The table lists the density, longitudinal speed of sound and Poisson's ratio of 9 crystals of four elements, calculated with MACE-MPA-0+D3(BJ) in MACE.

```
crystal      structure  density (g/cm³)  longitudinal speed of sound (km/s)  Poisson's ratio
Mg2Cd4SeS5        P3m1              4.1                                4.22            0.390
AlCd2AgTe4       I-42m              5.5                                3.23            0.367
Ta3NbN4O4           Cm              7.6                                6.07            0.363
ZnCdHgTe3           Cm              6.4                                3.14            0.355
La4Pt4Bi3Sb      P-43m             10.9                                3.58            0.341
K2PtIBr3          Amm2              4.3                                2.33            0.272
LaYAl2O6          Imm2              5.9                                7.63            0.255
BaSr2Hf3O9       P-3m1              7.7                                6.24            0.252
Mg4GeSnO8         P2/m              4.7                                7.53            0.242
```

There is no evident relation between density and Poisson's ratio in these data. The density is highest for La4Pt4Bi3Sb (10.9 g/cm³) and lowest for Mg2Cd4SeS5 (4.1 g/cm³).